For each of 13 crystals of three elements, the table records the elastic constant C11 and volume per atom as calculated with PET-OMAD-S in UPET.

```json
[
  {"crystal": "CdPb2Se3", "structure": "P-3m1", "C11 (GPa)": 79.56, "volume per atom (Å³)": 26.240},
  {"crystal": "NbBiTe2", "structure": "P-3m1", "C11 (GPa)": 91.11, "volume per atom (Å³)": 26.543},
  {"crystal": "In3As2P", "structure": "P3m1", "C11 (GPa)": 98.35, "volume per atom (Å³)": 27.276},
  {"crystal": "Cu3PSe4", "structure": "P-43m", "C11 (GPa)": 95.92, "volume per atom (Å³)": 20.021},
  {"crystal": "PdMoGe", "structure": "P4/nmm", "C11 (GPa)": 203.47, "volume per atom (Å³)": 15.445},
  {"crystal": "Li2InAs", "structure": "P4/mmm", "C11 (GPa)": 55.66, "volume per atom (Å³)": 17.160},
  {"crystal": "GaIn2Se3", "structure": "P-3m1", "C11 (GPa)": 78.03, "volume per atom (Å³)": 23.275},
  {"crystal": "NbWC", "structure": "P3m1", "C11 (GPa)": 407.46, "volume per atom (Å³)": 13.002},
  {"crystal": "Ti3InN", "structure": "Pm-3m", "C11 (GPa)": 205.76, "volume per atom (Å³)": 14.286},
  {"crystal": "Si7SnC8", "structure": "P3m1", "C11 (GPa)": 423.76, "volume per atom (Å³)": 11.005},
  {"crystal": "Al2CdS4", "structure": "I-4", "C11 (GPa)": 61.47, "volume per atom (Å³)": 22.092},
  {"crystal": "SnSO", "structure": "P2_13", "C11 (GPa)": 146.12, "volume per atom (Å³)": 15.580},
  {"crystal": "V4InC3", "structure": "P6_3/mmc", "C11 (GPa)": 368.81, "volume per atom (Å³)": 10.792}
]
```

The volume per atom is largest for In3As2P and smallest for V4InC3, the two values being 27.276 Å³ and 10.792 Å³. There is a general tendency for the volume per atom to be smaller in crystals with a higher elastic constant C11. One exception is In3As2P: its elastic constant C11 of 98.35 GPa is higher than the 55.66 GPa of Li2InAs, but its volume per atom, 27.276 Å³, is larger than that of Li2InAs, 17.160 Å³. Among the entries, 3 crystals contain carbon. Their mean volume per atom is 11.600 Å³, while that of the others is 20.792 Å³.